## Crystals that contain sulfur: mean nearest-neighbour distance, formation energy, density and band gap

Listed below are 8 crystals that contain sulfur with their mean nearest-neighbour distance, formation energy, density and band gap, as obtained from PBE calculations in GPAW.

| crystal | mean nearest-neighbour distance (Å) | formation energy (eV/atom) | density (g/cm³) | band gap (eV) |
|---|---|---|---|---|
| Sc3CuTe2S3 (P-62m) | 2.4241 | -1.05 | 3.06 | 0.932 |
| AlCuS2 (P6_3/mmc) | 2.2260 | -0.72 | 3.38 | 1.476 |
| In3CuTe2S3 (P-62m) | 2.4566 | -0.21 | 4.06 | 0.000 |
| Zn6TeSe2S3 (P3m1) | 2.4141 | -0.68 | 4.71 | 0.271 |
| GeAs2Te2S2 (Imm2) | 2.4607 | 0.03 | 5.03 | 0.000 |
| Mo4SeS7 (R3m) | 2.4230 | -0.63 | 5.05 | 0.000 |
| PdS (rock salt) | 2.5294 | -0.15 | 7.10 | 0.000 |
| Pb3Se2S (Immm) | 3.0427 | -0.55 | 7.76 | 0.383 |

Averaged over the 3 crystals that contain copper, the band gap is 0.803 eV. Over the others it is 0.131 eV. A larger band gap mostly goes with a lower formation energy in this set. The tendency does not hold in every case. Compare AlCuS2 and Sc3CuTe2S3: the former has the larger band gap (1.476 eV against 0.932 eV), but its formation energy is higher (-0.72 eV/atom against -1.05 eV/atom).